## Mean nearest-neighbour distance and surface energy of films that contain scandium

We calculated mean nearest-neighbour distance and surface energy for 10 films that contain scandium. All values come from PET-MAD-S 1.6+D3(BJ) calculations carried out in UPET 0.3.1.

```
crystal             crystal structure    film  mean nearest-neighbour distance (Å)  surface energy (J/m²)
Sc3Al2N5(110)                  I4/mmm   4.3 Å                               2.0354                    1.6
ScAlN2(110)                    P4/mmm  10.7 Å                               2.0757                    1.6
Sc3AlInN5(010)                     Cm   8.9 Å                               2.1224                    1.5
ScN(001)                    rock salt   4.5 Å                               2.1275                    1.7
Sc5AlN6(100)                     C2/m   6.7 Å                               2.1421                    1.7
NaLi2Sc3N3Cl3(010)                 Cm  15.0 Å                               2.1916                    1.3
ScInN2(100)                      C2/m  14.5 Å                               2.2025                    2.6
YSc2InN4(100)                   I-4m2   9.3 Å                               2.2221                    1.4
YScInN3(110)                     I4mm   7.1 Å                               2.2482                    1.3
ScVSi2(100)                    Pmn2_1   3.6 Å                               2.4576                    2.1
```

The largest mean nearest-neighbour distance in the table belongs to ScVSi2(100) (2.4576 Å), the smallest to Sc3Al2N5(110) (2.0354 Å). In this table, surface energy and mean nearest-neighbour distance show no clear relation to each other.